# Data on maximum atomic spin moment, surface energy and density of states near the Fermi level for films that contain cobalt

Using SIESTA 5.4.2 at the PBEsol level, we calculated the maximum atomic spin moment, surface energy and density of states near the Fermi level of 10 films that contain cobalt. The table summarizes the results.

```
crystal	crystal structure	film	max. spin moment of an atom (μB)	surface energy (J/m²)	DOS within 0.2 eV of the Fermi level (states/eV per atom)
CoS2(001)	Pa-3	8.1 Å	0.00	0.695	0.5
CaCoNiP2(100)	I-4m2	3.8 Å	0.00	1.597	0.7
CaCo2As2(101)	I4/mmm	7.4 Å	0.00	1.310	0.6
AlCoCu(110)	half-Heusler	9.7 Å	1.02	1.643	0.9
CoCu(001)	P2/m	14.2 Å	1.65	2.287	0.9
CoNiCu4(11-20)	R-3m	5.7 Å	1.76	1.718	1.2
CoAg(11-20)	WC type	6.7 Å	1.84	1.544	1.2
Co4Ni(001)	Immm	12.2 Å	1.85	3.378	1.2
MnGaCo2(110)	Heusler	8.0 Å	3.33	2.690	1.0
Mn2CoAu(110)	P4/mmm	6.3 Å	3.92	2.116	0.7
```

A larger maximum atomic spin moment mostly goes with a higher surface energy. CoAg(11-20) departs from this trend: its maximum atomic spin moment of 1.84 μB exceeds the 1.02 μB of AlCoCu(110), yet its surface energy of 1.544 J/m² is lower than the 1.643 J/m² of AlCoCu(110).